For 7 crystals of three elements, the density of states near the Fermi level and Fermi velocity were calculated with PBE. The calculations were run in GPAW with local orbitals, and the results are collected in the table below. The geometries used here come from an earlier relaxation with PBEsol. Unlike the other columns, the mean atomic mass comes from the formula alone.

```
crystal,structure,mean atomic mass (u),DOS within 0.2 eV of the Fermi level (states/eV per atom),mean Fermi velocity (×10⁵ m/s)
AuBiTe2,R3m,165.29,0.6,6.64
Fe2AsI,P-6m2,78.38,1.1,1.89
ZrWC2,P-6m2,74.77,0.6,3.09
GaCuSe2,P4/mmm,72.80,0.4,7.48
ScInCu2,Heusler,71.72,0.4,6.05
Fe2AsBr,P-6m2,66.63,1.0,1.97
Fe2AsCl,P-6m2,55.52,1.0,1.86
```

The Fermi velocity ranges from 1.86 ×10⁵ m/s for Fe2AsCl to 7.48 ×10⁵ m/s for GaCuSe2. Where the Fermi velocity is higher, the density of states near the Fermi level is mostly lower. AuBiTe2 and ScInCu2 run against this tendency. AuBiTe2 has the higher Fermi velocity (6.64 ×10⁵ m/s against 6.05 ×10⁵ m/s), yet its density of states near the Fermi level is higher (0.6 states/eV per atom against 0.4 states/eV per atom).